## Bulk modulus and mean nearest-neighbour distance of crystals of space group P-6m2

Here are 18 crystals of space group P-6m2 with their bulk modulus and mean nearest-neighbour distance. The values were calculated with PBEsol, using VASP.

\begin{tabular}{lrr}
\hline
crystal & bulk modulus (GPa) & mean nearest-neighbour distance (Å) \\
\hline
Na3Li3Sb2 & 24 & 2.92 \\
Ca2BrCl3 & 27 & 2.66 \\
Ba3Te2Se & 33 & 3.41 \\
Ca2PBr & 37 & 2.85 \\
KIn2TlC2 & 52 & 2.55 \\
Sr2NiCuSb2 & 58 & 2.81 \\
Sc7Ti & 62 & 3.10 \\
MgCuSe2 & 63 & 2.51 \\
Sr2NiCuAs2 & 70 & 2.65 \\
Sr2NiCuP2 & 80 & 2.57 \\
Ag2AuSn & 98 & 2.89 \\
ZrHf5 & 111 & 2.91 \\
Zn3Pd & 114 & 2.62 \\
HfNbCN & 235 & 2.15 \\
TiTaCo6 & 256 & 2.44 \\
NbCo6W & 290 & 2.45 \\
CrMo3N4 & 381 & 2.10 \\
W2Mo3N5 & 385 & 2.16 \\
\hline
\end{tabular}

- On the whole, the bulk modulus goes down as the mean nearest-neighbour distance goes up: where the mean nearest-neighbour distance is larger, the bulk modulus is mostly lower.
- Compare ZrHf5 with KIn2TlC2: the mean nearest-neighbour distance is 2.91 Å for ZrHf5 and 2.55 Å for KIn2TlC2, so ZrHf5 has the larger mean nearest-neighbour distance. Even so, its bulk modulus of 111 GPa is higher than the 52 GPa of KIn2TlC2.
- Among the 3 crystals that contain nitrogen, the bulk modulus averages 334 GPa, while the other crystals average 92 GPa.
- W2Mo3N5 has the highest bulk modulus in the table, at 385 GPa. The lowest bulk modulus belongs to Na3Li3Sb2, at 24 GPa.